This table holds calculated values of the effective electron mass, effective hole mass, mean nearest-neighbour distance and density for 8 crystals of three elements. The calculations were done in SIESTA 5.4.2 at the RPBE level.

```
crystal           electron mass (mₑ)  hole mass (mₑ)  mean nearest-neighbour distance (Å)  density (g/cm³)
Cd6HgTe7 (R3m)                  0.04             0.1                                 2.91             5.50
Na3Li3As2 (P3m1)                0.10             0.3                                 2.82             2.24
Al8As5P3 (R3m)                  0.36             0.3                                 2.45             3.06
ScAlO3 (R3c)                    3.31             1.2                                 1.94             3.91
Al3InO6 (R3)                    0.34             2.5                                 1.92             4.88
SiGeO4 (C222_1)                 0.62             2.7                                 1.68             3.04
SiGeO4 (P2_1)                   0.67             2.9                                 1.70             3.02
SnSiO4 (C222_1)                 0.62             3.9                                 1.72             3.42
```

There is a general tendency for the effective hole mass to be smaller in crystals whose mean nearest-neighbour distance is larger. Compare SnSiO4 with SiGeO4 (C222_1). Although the mean nearest-neighbour distance of SnSiO4 (1.72 Å) is larger than that of SiGeO4 (C222_1) (1.68 Å), the effective hole mass of SnSiO4 (3.9 mₑ) is larger than that of SiGeO4 (C222_1) (2.7 mₑ). For the mean nearest-neighbour distance, the two extremes are Cd6HgTe7, at 2.91 Å, and SiGeO4 (C222_1), at 1.68 Å.